### Work function, surface energy and mean nearest-neighbour distance of films with (311) faces

Calculated values, PBEsol in VASP: work function, surface energy and mean nearest-neighbour distance for 12 films with (311) faces, one row per crystal.

```
crystal     crystal structure    film  work function (eV)  surface energy (J/m²)  mean nearest-neighbour distance (Å)
Co(311)                   fcc  10.4 Å                4.58                    3.0                               2.3866
Ni(311)                   fcc   9.4 Å                4.80                    2.7                               2.3929
CoSi2(311)           fluorite   4.8 Å                4.77                    2.3                               2.2556
Pd(311)                   fcc  10.5 Å                5.04                    2.0                               2.6809
Cu(311)                   fcc  10.7 Å                4.55                    1.9                               2.4732
NiCu2(311)           fluorite  11.4 Å                4.50                    1.8                               2.3101
Al2Pd(311)       antifluorite   7.1 Å                4.48                    1.7                               2.4804
Au(311)                   fcc  11.1 Å                5.16                    1.2                               2.8084
Al(311)                   fcc  10.9 Å                4.30                    1.2                               2.8123
La(311)                   fcc  10.8 Å                3.00                    1.0                               3.5055
Mg(311)                   fcc   5.4 Å                3.72                    0.8                               3.0466
Sr(311)                   bcc   5.1 Å                2.49                    0.4                               3.9583
```

Co(311) has the highest surface energy in the table (3.0 J/m²), and Sr(311) has the lowest surface energy (0.4 J/m²). I see a tendency for the surface energy to be lower where the mean nearest-neighbour distance is larger.

I note Co(311) as an exception. Against CoSi2(311), it has the larger mean nearest-neighbour distance (2.3866 Å against 2.2556 Å), while its surface energy is higher (3.0 J/m² against 2.3 J/m²). Ni(311) and NiCu2(311) also go against the trend. Ni(311) has the larger mean nearest-neighbour distance of the two (2.3929 Å against 2.3101 Å), but its surface energy is higher than that of NiCu2(311) (2.7 J/m² against 1.8 J/m²).